The table below lists the minimum direct gaps of 10 crystals that contain hydrogen, calculated with r2SCAN+D3(BJ) in VASP. Structural relaxation had been done earlier, with PBEsol. The column for mean atomic mass needs no calculation, since it follows from the chemical formula.

```
crystal	structure	minimum direct gap (eV)	mean atomic mass (u)
KInH2O2	C2	0.48	31.3
HgSiH2O4	Pm	1.59	36.8
Sr2PH	P3m1	1.82	51.8
LiAgH2O2	Pma2	2.30	24.8
NaCdHBr2	Pmmm	3.10	59.2
CsLiH2O2	Pm	3.52	29.0
RbLiH2O2	Pm	3.53	21.1
KH	rock salt	3.89	20.1
CaH2CClO3	C2/m	4.08	17.2
CaH2	Pnma	4.26	14.0
```

At 4.26 eV, the minimum direct gap of CaH2 is the largest listed here. The smallest value, 0.48 eV, is that of KInH2O2. In general, the mean atomic mass tends to be lower where the minimum direct gap is larger, though not in every case. NaCdHBr2 goes against this trend. Its minimum direct gap is larger than that of KInH2O2, 3.10 eV against 0.48 eV. Yet its mean atomic mass is higher, 59.2 u against 31.3 u.